The band gaps below were calculated for 9 crystals that contain oxygen with PBE, using SIESTA. The geometries used here were relaxed with PBEsol beforehand. Mean atomic mass is fixed by the formula and is not a result of the calculations.

```
crystal    structure  mean atomic mass (u)  band gap (eV)
TaWO4           Cmmm                 71.46            0.0
HfO2          rutile                 70.16            3.8
TaSbO5          Cmcm                 54.67            0.8
Ti2TaNbO8         Pm                 41.47            0.0
NaMo2O4       spinel                 39.84            0.0
ZrHfSi2O8       C222                 37.82            3.6
Mg3Zn5O8          Pm                 32.99            1.8
Sc2O3          P-3m1                 27.58            3.5
TiVO4          I-4m2                 27.13            0.0
```

With 27.58 u and 27.13 u, Sc2O3 and TiVO4 are close in mean atomic mass, while their band gap is clearly apart (3.5 eV and 0.0 eV). The mean atomic mass says little about the band gap in this set of crystals. Crystals that contain tantalum (3 in the table) average 0.3 eV in band gap, the rest 2.1 eV.